The following 6 crystals of space group P6/mmm were calculated with LDA in GPAW, and the table gives their maximum atomic spin moments. The crystal structures had been relaxed with PBE before these calculations. The column of mean atomic mass is included for reference and is determined by composition alone.

```
crystal,max. spin moment of an atom (μB),mean atomic mass (u)
LuCo3P2,0.00,69
HfCo3P2,0.20,70
TiFe6Ge6,1.36,63
HfFe6Ge6,1.37,73
ScFe6Sn6,2.06,84
ScMn6Sn6,2.19,84
```

The mean atomic mass and the maximum atomic spin moment broadly rise together: a higher mean atomic mass usually comes with a larger maximum atomic spin moment. A counterexample is LuCo3P2 against TiFe6Ge6: its mean atomic mass is higher (69 u against 63 u), but its maximum atomic spin moment of 0.00 μB is smaller than the 1.36 μB of TiFe6Ge6.